Below are 10 vanadium-doped crystals. The columns give their maximum atomic spin moment and gap between filled and empty levels. These values come from HSE06 calculations in VASP. The geometry of each crystal was first relaxed with PBE.

<table>
<tr><th>crystal</th><th>crystal structure</th><th>defect</th><th>max. spin moment of an atom (μB)</th><th>gap between filled and empty levels (eV)</th></tr>
<tr><td>SrCaW2O8</td><td>I-4</td><td>V-doped, cell of 24 atoms</td><td>0.254</td><td>0.74</td></tr>
<tr><td>NbSi2BiO8</td><td>I-4m2</td><td>V-doped, cell of 36 atoms</td><td>0.518</td><td>0.02</td></tr>
<tr><td>Si2GeN4</td><td>I-42d</td><td>V-doped, cell of 28 atoms</td><td>0.986</td><td>2.29</td></tr>
<tr><td>SiGeO4</td><td>Pnc2</td><td>V-doped, cell of 24 atoms</td><td>0.983</td><td>2.87</td></tr>
<tr><td>Li6Hf2O7</td><td>C2/c</td><td>V-doped, cell of 30 atoms</td><td>0.975</td><td>3.04</td></tr>
<tr><td>TiGeO4</td><td>Cmmm</td><td>V-doped, cell of 24 atoms</td><td>0.958</td><td>2.75</td></tr>
<tr><td>ZrSi5N8</td><td>I-4</td><td>V-doped, cell of 28 atoms</td><td>0.958</td><td>2.23</td></tr>
<tr><td>WMoS4</td><td>–</td><td>V-doped, sheet, cell of 36 atoms</td><td>0.521</td><td>0.37</td></tr>
<tr><td>Ba3HfTi2O9</td><td>Pmm2</td><td>V-doped, cell of 30 atoms</td><td>0.972</td><td>2.64</td></tr>
<tr><td>Si3Ge3N8</td><td>Cc</td><td>V-doped, cell of 28 atoms</td><td>0.967</td><td>2.35</td></tr>
</table>

V-doped Si2GeN4 has the largest maximum atomic spin moment in the table, at 0.986 μB. V-doped SrCaW2O8 has the smallest, at 0.254 μB. Crystals with a larger gap between filled and empty levels mostly have a larger maximum atomic spin moment as well. This is a tendency, not a strict rule. V-doped TiGeO4 and V-doped Si2GeN4 go against this tendency. V-doped TiGeO4 has the larger gap between filled and empty levels, 2.75 eV against 2.29 eV. Yet its maximum atomic spin moment is smaller, 0.958 μB against 0.986 μB. 4 crystals contain germanium. Their mean maximum atomic spin moment is 0.974 μB. The mean for the others is 0.700 μB.